For 9 crystals of the CsCl type, we calculated the density of states near the Fermi level and maximum atomic spin moment with WC, using FLEUR MaX-R8.1. The results are collected in the table below. The geometries used throughout were relaxed beforehand with PBEsol, a different method from the one used for the properties. Unlike the calculated values, the mean atomic mass comes from the formula rather than from the calculations.

\begin{tabular}{lrrr}
\hline
crystal & mean atomic mass (u) & DOS within 0.2 eV of the Fermi level (states/eV per atom) & max. spin moment of an atom (μB) \\
\hline
HfCu & 121.02 & 1.455 & 0.000 \\
CoCu & 61.24 & 0.870 & 1.446 \\
CoPt & 127.01 & 1.694 & 1.889 \\
CoPd & 82.68 & 1.598 & 1.961 \\
MnCo & 56.94 & 0.882 & 2.683 \\
MnZn & 60.16 & 0.504 & 2.768 \\
FePt & 125.46 & 1.353 & 2.940 \\
FePd & 81.13 & 1.433 & 3.015 \\
MnNi & 56.82 & 0.783 & 3.377 \\
\hline
\end{tabular}

CoPt has the highest density of states near the Fermi level in the table, at 1.694 states/eV per atom, and MnZn has the lowest density of states near the Fermi level, at 0.504 states/eV per atom. Crystals with a higher density of states near the Fermi level tend to have a higher mean atomic mass as well, though not necessarily without exceptions. One exception is given by CoPd and FePt: the density of states near the Fermi level is higher for CoPd (1.598 states/eV per atom) than for FePt (1.353 states/eV per atom), while the mean atomic mass is lower for CoPd (82.68 u) than for FePt (125.46 u).